Calculated surface energy and mean nearest-neighbour distance for films with (0001) faces

Calculated with PBEsol in CP2K 2026.2, the surface energy and mean nearest-neighbour distance of 6 films with (0001) faces are listed here.

| crystal | crystal structure | film | surface energy (J/m²) | mean nearest-neighbour distance (Å) |
|---|---|---|---|---|
| In3Cd(0001) | P6_3/mmc | 5.4 Å | 0.4 | 3.24 |
| Ti(0001) | P6/mmm | 13.2 Å | 2.7 | 2.68 |
| TaGe2(0001) | P6_222 | 4.5 Å | 1.8 | 2.64 |
| Te(0001) | P3_121 | 4.0 Å | 0.6 | 2.64 |
| Rh2S3(0001) | R-3c | 10.6 Å | 1.3 | 2.28 |
| Ga2O3(0001) | R-3c | 6.7 Å | 1.0 | 1.88 |

The surface energy is highest for Ti(0001) and lowest for In3Cd(0001). Across these crystals, surface energy and mean nearest-neighbour distance appear unrelated.